Calculated with PET-OMat-S in UPET, the density and volume per atom of 14 crystals of space group R-3m are collected in the table below. Mean atomic masses in the table follow from the formulas and are not results of the calculations.

| crystal | mean atomic mass (u) | density (g/cm³) | volume per atom (Å³) |
|---|---|---|---|
| Ta2W3 | 182.7 | 17.945 | 16.905 |
| Mn2HgIr4Ge | 144.0 | 15.951 | 14.990 |
| Nb3Sb2 | 104.4 | 8.028 | 21.605 |
| HfNi3 | 88.6 | 11.470 | 12.833 |
| Ni3Sb | 74.5 | 8.505 | 14.538 |
| Fe2Co4SiPb | 72.8 | 9.530 | 12.691 |
| LaNi2Si | 71.1 | 6.746 | 17.500 |
| MgZnSe2 | 61.9 | 5.085 | 20.216 |
| NbMoN2 | 54.2 | 8.519 | 10.568 |
| Zr5SiN8 | 42.6 | 5.500 | 12.859 |
| BaCaF4 | 42.2 | 4.057 | 17.285 |
| Ti3Nb2N5 | 39.9 | 6.521 | 10.171 |
| TiCuO2 | 35.9 | 5.170 | 11.515 |
| Li7Ag2N3 | 25.5 | 3.586 | 11.823 |

Crystals with a higher mean atomic mass mostly have a higher density as well. Not every pair follows this. For Nb3Sb2, the mean atomic mass is higher than for Fe2Co4SiPb (104.4 u against 72.8 u), but the density is lower (8.028 g/cm³ against 9.530 g/cm³).

Although the atoms of Nb3Sb2 are heavier, it is the less dense of the two because they take up more room, with a volume per atom of 21.605 Å³ against 12.691 Å³ for Fe2Co4SiPb. Since density is the mean atomic mass divided by the volume per atom, this accounts for the difference. MgZnSe2 and Ti3Nb2N5 also run against the trend. With 61.9 u against 39.9 u, MgZnSe2 has the higher mean atomic mass, but its density of 5.085 g/cm³ is lower than the 6.521 g/cm³ found for Ti3Nb2N5. The lower density of MgZnSe2 compared with Ti3Nb2N5, despite its heavier atoms, follows from its larger volume per atom: 20.216 Å³ for MgZnSe2 and 10.171 Å³ for Ti3Nb2N5. Density being mean atomic mass over volume per atom, the extra room outweighs the extra mass. The highest density in the table belongs to Ta2W3 (17.945 g/cm³), the lowest to Li7Ag2N3 (3.586 g/cm³).